Table of minimum direct gap and electron affinity for films that contain indium

For 9 films that contain indium, the minimum direct gap and electron affinity were calculated with PBE+D3(BJ) using CP2K, and the results are given below.

```
crystal,crystal structure,film,minimum direct gap (eV),electron affinity (eV)
InAs(110),zinc blende,12.9 Å,0.531,4.32
In5SbAs2P2(100),Imm2,6.6 Å,0.740,4.32
AlInO3(001),C2/m,11.7 Å,0.925,5.64
InN(11-20),wurtzite,3.6 Å,1.308,4.50
AlGa2In3As3P3(10-10),P31m,12.3 Å,1.066,3.79
AlGaInSb3(11-20),P3m1,4.4 Å,1.277,3.73
In2Si2O7(110),C2/m,10.3 Å,2.244,5.32
In2O3(0001),R-3c,7.4 Å,1.501,5.22
InP(110),zinc blende,10.5 Å,1.091,4.18
```

The largest minimum direct gap in the table is found for In2Si2O7(110) (2.244 eV), the smallest for InAs(110) (0.531 eV). When the crystals are ordered by electron affinity, the values of the minimum direct gap show no clear trend.